# A table of gap between filled and empty levels and maximum shift of a host atom for point defects in crystals that contain sulfur

Take 11 point defects in crystals that contain sulfur. Their gap between filled and empty levels and maximum shift of a host atom were worked out with PBEsol in VASP 6.6.1, and that is what the table shows.

| crystal | crystal structure | defect | gap between filled and empty levels (eV) | max. shift of a host atom (Å) |
|---|---|---|---|---|
| Cd4Hg2Se3S3 | Cm | Se vacancy (next to 3 Cd and 1 Hg), cell of 23 atoms | 0.87 | 1.835 |
| ZnHgSeS | P3m1 | S vacancy, cell of 35 atoms | 0.13 | 1.743 |
| ZrSiS | P4/nmm | S interstitial, cell of 25 atoms | 0.00 | 1.586 |
| ZnS | P6_3mc | S vacancy (site 2 of 2), +1.6% biaxial strain in the (0001) plane, cell of 31 atoms | 1.53 | 0.627 |
| Na2Sr2CS | P-6 | C interstitial, cell of 37 atoms | 0.00 | 0.343 |
| Na3AgS2 | Ibam | S-on-Ag antisite, cell of 24 atoms | 0.24 | 0.315 |
| Cd2Pb3Te2S3 | Cm | Pb-on-Te antisite (site 1 of 2), cell of 30 atoms | 0.00 | 0.310 |
| MgZn3Se2S2 | Amm2 | Se-on-Mg antisite, cell of 32 atoms | 0.93 | 0.198 |
| SnS2 | Fd-3m | H interstitial, cell of 25 atoms | 0.00 | 0.177 |
| Zn4CdSe4S | R3m | Zn vacancy (site 2 of 4), cell of 29 atoms | 0.00 | 0.153 |
| TiP2S6 | Fdd2 | P-on-S antisite (site 2 of 3), cell of 36 atoms | 0.45 | 0.142 |

The Se vacancy in Cd4Hg2Se3S3 comes out with the largest maximum shift of a host atom in the table, 1.835 Å, while the P-on-S antisite in TiP2S6 has the smallest, 0.142 Å. As far as this table goes, the gap between filled and empty levels and the maximum shift of a host atom have no clear connection.